## Computed ionisation energy and minimum direct gap for films with (11-20) faces

Below are calculated ionisation energy and minimum direct gap for 12 films with (11-20) faces. The values come from HSE06 calculations run in the unnamed code. Structure relaxation was done separately, with r2SCAN, before these calculations.

```
crystal,crystal structure,film,ionisation energy (eV),minimum direct gap (eV)
KYS2(11-20),R-3m,8.1 Å,5.30,3.50
AlInP2(11-20),R3m,8.0 Å,5.95,2.40
Al3GaP2N2(11-20),P3m1,3.5 Å,6.41,3.62
ScInN2(11-20),R-3m,8.2 Å,4.31,0.91
MgZn2Cd2Te5(11-20),R3m,6.7 Å,5.83,2.58
GaAlN2(11-20),R3m,9.4 Å,6.32,3.40
BaHfAs2(11-20),R-3m,8.0 Å,3.64,0.78
Hg3TeS2(11-20),P3m1,8.8 Å,5.75,1.43
Ga2In3As3P2(11-20),R3m,4.1 Å,5.73,2.56
GaInAs2(11-20),R3m,6.2 Å,5.34,1.26
Zr2TaSiC4(11-20),P3m1,6.8 Å,3.51,0.46
HgGeS(11-20),P3m1,8.9 Å,5.33,1.51
```

Crystals with a higher ionisation energy tend to have a larger minimum direct gap as well. AlInP2(11-20) and KYS2(11-20) do not follow this: AlInP2(11-20) has the higher ionisation energy (5.95 eV against 5.30 eV), but its minimum direct gap is smaller (2.40 eV against 3.50 eV). For KYS2(11-20) and HgGeS(11-20) the ionisation energy nearly matches (5.30 eV, 5.33 eV), while the minimum direct gap clearly does not (3.50 eV, 1.51 eV).